With r2SCAN in the unnamed plane-wave code, the maximum zone-centre phonon frequency without LO shift, lattice parameter c and mean nearest-neighbour distance were calculated for 8 crystals of space group P6_3/mcm. The table collects the results. The mean atomic mass is not a result of the calculations. It follows directly from the chemical formula.

```json
[
  {"crystal": "La5In3", "mean atomic mass (u)": 129.88, "max. phonon at Γ, no LO shift (cm⁻¹)": 124, "c (Å)": 7.123, "mean nearest-neighbour distance (Å)": 3.35},
  {"crystal": "La5Pb3", "mean atomic mass (u)": 164.52, "max. phonon at Γ, no LO shift (cm⁻¹)": 122, "c (Å)": 7.135, "mean nearest-neighbour distance (Å)": 3.33},
  {"crystal": "La5Sn3", "mean atomic mass (u)": 131.33, "max. phonon at Γ, no LO shift (cm⁻¹)": 134, "c (Å)": 7.075, "mean nearest-neighbour distance (Å)": 3.31},
  {"crystal": "La5Pb3Br", "mean atomic mass (u)": 155.12, "max. phonon at Γ, no LO shift (cm⁻¹)": 161, "c (Å)": 7.048, "mean nearest-neighbour distance (Å)": 3.30},
  {"crystal": "La5Sb3", "mean atomic mass (u)": 132.48, "max. phonon at Γ, no LO shift (cm⁻¹)": 145, "c (Å)": 6.675, "mean nearest-neighbour distance (Å)": 3.26},
  {"crystal": "La5Pb3Cl", "mean atomic mass (u)": 150.18, "max. phonon at Γ, no LO shift (cm⁻¹)": 201, "c (Å)": 6.983, "mean nearest-neighbour distance (Å)": 3.25},
  {"crystal": "Ba3P", "mean atomic mass (u)": 110.74, "max. phonon at Γ, no LO shift (cm⁻¹)": 255, "c (Å)": 8.095, "mean nearest-neighbour distance (Å)": 3.14},
  {"crystal": "La5Pb3C", "mean atomic mass (u)": 147.57, "max. phonon at Γ, no LO shift (cm⁻¹)": 429, "c (Å)": 7.086, "mean nearest-neighbour distance (Å)": 3.07}
]
```

The highest maximum zone-centre phonon frequency without LO shift in the table belongs to La5Pb3C, at 429 cm⁻¹, and the lowest to La5Pb3, at 122 cm⁻¹. Crystals with a higher maximum zone-centre phonon frequency without LO shift mostly have a smaller mean nearest-neighbour distance, though not every pair follows this. Not every pair follows this. La5In3 has a higher maximum zone-centre phonon frequency without LO shift than La5Pb3, 124 cm⁻¹ against 122 cm⁻¹, yet its mean nearest-neighbour distance is larger: 3.35 Å against 3.33 Å.